Results for crystals of space group Fm-3m: density and volume per atom

Calculated values of density and volume per atom are reported here for 8 crystals of space group Fm-3m. All calculations used MACE-MPA-0+D3(BJ) as implemented in MACE.

```
crystal    density (g/cm³)  volume per atom (Å³)
K2CuBiCl6             3.36                  27.9
Ba2YNbO6              5.96                  15.4
Sr2ScNbO6             5.03                  13.5
Ba2TiSnO6             6.61                  13.5
NaLaSn2O6             6.21                  13.2
Sr2HfTiO6             6.37                  13.0
SrTi2PbO6             6.63                  12.2
Zn6WO8                7.05                  11.1
```

Crystals with a higher density tend to have a smaller volume per atom. Ba2TiSnO6 and NaLaSn2O6 do not follow this tendency. Ba2TiSnO6 has the higher density (6.61 g/cm³ against 6.21 g/cm³), but its volume per atom is larger (13.5 Å³ against 13.2 Å³). The higher density of Ba2TiSnO6 compared with NaLaSn2O6 comes from atomic mass alone. Its atoms average 54 u, those of NaLaSn2O6 50 u, which more than compensates for the larger volume per atom in Ba2TiSnO6. K2CuBiCl6 has the largest volume per atom, at 27.9 Å³. Zn6WO8 has the smallest, at 11.1 Å³.

Some of these crystals exist only on paper, and calculations of this kind cannot show whether all of them can be made.